## Films with (10-10) faces that contain oxygen: electron affinity and minimum direct gap

Below are the electron affinity and minimum direct gap of 7 films with (10-10) faces that contain oxygen. All values were calculated at the PBEsol level with the unnamed plane-wave code.

| crystal | crystal structure | film | electron affinity (eV) | minimum direct gap (eV) |
|---|---|---|---|---|
| Si5S2O8(10-10) | – | 7 Å, S at the surface | 5.2 | 1.4 |
| MgO(10-10) | P6_3/mmc | 18.1 Å | 2.1 | 3.1 |
| Mg2Zn3CdO6(10-10) | P31m | 9.9 Å | 4.2 | 1.6 |
| CdO(10-10) | wurtzite | 12.6 Å | 5.4 | 0.2 |
| SiO2(10-10) | – | 7 Å, O at the surface | 5.3 | 2.1 |
| AlInCu2O4(10-10) | P-3m1 | 5.3 Å | 4.4 | 1.2 |
| AlCuO2(10-10) | P6_3/mmc | 4.9 Å | 3.4 | 2.3 |

On the whole, the minimum direct gap runs against the electron affinity: where the electron affinity is larger, the minimum direct gap is usually smaller. An exception is SiO2(10-10): its electron affinity (5.3 eV) is larger than that of AlInCu2O4(10-10) (4.4 eV), yet its minimum direct gap (2.1 eV) is larger than that of AlInCu2O4(10-10) (1.2 eV).